Calculated values of formation energy, density and volume per atom are given for 14 crystals that contain ruthenium. The calculations used PBE in VASP 6.6.1. The mean atomic mass column follows directly from each formula and was not calculated.

| crystal | mean atomic mass (u) | formation energy (eV/atom) | density (g/cm³) | volume per atom (Å³) |
|---|---|---|---|---|
| CoRu7 (Im-3m) | 96 | 0.5698 | 11.43 | 13.92 |
| Sr2TiRuO6 (P4/mmm) | 42 | -2.4880 | 5.69 | 12.27 |
| TiRu2W (Pmma) | 108 | -0.2849 | 12.17 | 14.80 |
| Ti2Ru3W (P4/mmm) | 97 | -0.4031 | 11.00 | 14.66 |
| AgRu (WC type) | 104 | 0.5899 | 11.12 | 15.60 |
| Ca2TiRuO6 (I4/m) | 33 | -2.4814 | 4.66 | 11.59 |
| Zr3CoRuWSi3 (Pm) | 78 | -0.7859 | 8.13 | 15.93 |
| TaNb3Ru4 (Cmmm) | 108 | -0.2863 | 11.25 | 15.94 |
| Ru5Si3 (P6_3/mcm) | 74 | -0.4027 | 9.11 | 13.44 |
| CoNiRu2Si8 (P2/m) | 45 | -0.3444 | 5.34 | 14.11 |
| Co2Ru (antifluorite) | 73 | 0.7518 | 8.56 | 14.15 |
| ScZr2Ru3P3 (Amm2) | 69 | -1.1409 | 7.54 | 15.27 |
| Sc4Al3Ru (Im-3m) | 45 | -0.4958 | 4.04 | 18.61 |
| NdRuO3 (cubic perovskite) | 59 | -1.8941 | 7.85 | 12.40 |

As a tendency, a higher mean atomic mass goes with a higher density. Compare AgRu with CoRu7: the mean atomic mass is 104 u against 96 u, so higher for AgRu, while the density of AgRu is lower, 11.12 g/cm³ against 11.43 g/cm³. Values of density range from 4.04 g/cm³ for Sc4Al3Ru to 12.17 g/cm³ for TiRu2W. The 3 crystals that contain oxygen have a mean density of 6.07 g/cm³, against 9.06 g/cm³ for the others.